Calculated mean nearest-neighbour distance and effective electron mass of single layers

The values of mean nearest-neighbour distance and effective electron mass in this table are calculated, not measured. They come from PBEsol runs in GPAW for 8 single layers.

| crystal | mean nearest-neighbour distance (Å) | electron mass (mₑ) |
|---|---|---|
| WMoSe4 | 2.52 | 0.45 |
| WMoSeS3 | 2.41 | 0.46 |
| In2S3 | 2.47 | 0.25 |
| Ga2TeSe | 2.50 | 0.15 |
| GaIn3Se4 | 2.57 | 0.17 |
| BiSBr | 2.82 | 0.14 |
| Hf2TiS6 | 2.47 | 0.50 |
| W3MoSe2S6 | 2.41 | 0.47 |

A larger mean nearest-neighbour distance usually goes with a smaller effective electron mass here. This is a tendency, not a strict rule. Hf2TiS6 has a larger mean nearest-neighbour distance than WMoSeS3, at 2.47 Å against 2.41 Å. Yet its effective electron mass is larger, at 0.50 mₑ against 0.46 mₑ.